**Minimum direct gaps of crystals of 5 elements**

Calculations with vdW-DF, run in SIESTA, provide the minimum direct gaps of the 6 crystals of 5 elements listed below. All calculations start from geometries that had been relaxed with PBE. Unlike the other columns, the mean atomic mass is determined by the formula alone and was not calculated.

```
crystal    minimum direct gap (eV)  mean atomic mass (u)
BaCaYNbO6                    2.987                 45.52
KSrTiBiO6                    0.517                 47.96
BaCaYSbO6                    3.626                 48.41
KSrZrBiO6                    1.121                 52.29
BaCaYBiO6                    2.125                 57.13
KSrHfBiO6                    1.170                 61.02
```

At the upper end of the range of minimum direct gaps stands BaCaYSbO6 with 3.626 eV, and at the lower end KSrTiBiO6 with 0.517 eV. Within this set, the mean atomic mass does not follow the minimum direct gap in any recognizable way. A mean minimum direct gap of 0.936 eV is found for the 3 entries that contain potassium, against 2.913 eV for the rest of the table.